# Crystals of three elements and their density and volume per atom

For 12 crystals of three elements, we compute the density and volume per atom with rigid-ion Morse, using LAMMPS 22 Jul 2025, and collect the results in the table below. The mean atomic mass does not come from the calculations. It follows directly from the chemical formula.

```
crystal,structure,density (g/cm³),volume per atom (Å³),mean atomic mass (u)
ZrTiO4,Pnc2,4.87,11.553,33.85
Zr3SnO8,I-42m,6.51,11.066,43.36
CaMgO2,Imma,3.40,11.767,24.10
MgTiO3,R3c,3.88,10.286,24.03
SnSiO4,R-3m,2.62,22.279,35.13
Mg3ZnO4,Imm2,3.76,11.156,25.29
MgZn2O3,Imm2,4.76,11.808,33.84
SnSiO4,I-4m2,5.26,11.085,35.13
Ba2SiO4,Pnma,5.27,16.504,52.39
CaZn2O3,C2,4.50,13.467,36.47
Li8TiO6,P6_3cm,2.26,9.770,13.29
CaZrO3,Pnma,4.61,12.918,35.86
```

The highest density we find is that of Zr3SnO8, 6.51 g/cm³, and the lowest density is that of Li8TiO6, 2.26 g/cm³. Crystals with a higher mean atomic mass tend to have a higher density as well. Compared with MgTiO3, SnSiO4 (R-3m) goes against the trend. It has a higher mean atomic mass, 35.13 u instead of 24.03 u, and still its density of 2.62 g/cm³ is lower than the 3.88 g/cm³ of MgTiO3. Why is SnSiO4 (R-3m) less dense than MgTiO3 when its atoms are heavier? Each atom in SnSiO4 (R-3m) takes up 22.279 Å³, while in MgTiO3 it takes up 10.286 Å³. With density given by mean atomic mass over volume per atom, the larger volume wins. Likewise, CaZn2O3 does not follow the tendency when we compare it with ZrTiO4. Its mean atomic mass is higher, 36.47 u against 33.85 u, but its density is lower, 4.50 g/cm³ against 4.87 g/cm³. The atoms of CaZn2O3 are heavier, yet CaZn2O3 is less dense than ZrTiO4. The reason is that they take up more room, 13.467 Å³ per atom against 11.553 Å³. Since density is the mean atomic mass divided by the volume per atom, the extra volume outweighs the extra mass. Averaged over the 3 crystals that contain zirconium, the density is 5.33 g/cm³. For the remaining crystals, the mean is 3.97 g/cm³.